Crystals of space group P4/mmm that contain lead: bulk modulus and Debye temperature

Here I have collected bulk modulus and Debye temperature for 11 crystals of space group P4/mmm that contain lead. All values were calculated with MACE-MPA-0, using MACE 0.3.16.

| crystal | bulk modulus (GPa) | elastic Debye temperature (K) |
|---|---|---|
| TiPbSeO2 | 98.98 | 341.1 |
| SrNb2PbO6 | 172.35 | 400.2 |
| Ba4Zr5PbO15 | 152.35 | 480.8 |
| BaSr2PbO | 41.23 | 231.3 |
| SrSnPb2 | 33.40 | 152.6 |
| Ge2SnPbSe4 | 51.17 | 221.4 |
| Pb2TeS | 41.05 | 175.0 |
| ZrHfPb2O6 | 166.03 | 408.1 |
| LaSnPb2 | 51.94 | 159.9 |
| InPbS2 | 54.27 | 205.5 |
| YPbPS | 67.89 | 272.1 |

The Debye temperature is highest for Ba4Zr5PbO15, with 480.8 K, and lowest for SrSnPb2, with 152.6 K. In most pairs of crystals, the one with the higher bulk modulus also has the higher Debye temperature. Compare SrNb2PbO6 and Ba4Zr5PbO15: bulk modulus 172.35 GPa and 152.35 GPa, Debye temperature 400.2 K and 480.8 K. Here the crystal with the higher bulk modulus has the lower Debye temperature, against the trend. Averaged over the 5 crystals that contain oxygen, the Debye temperature is 372.3 K. For the rest it is 197.8 K.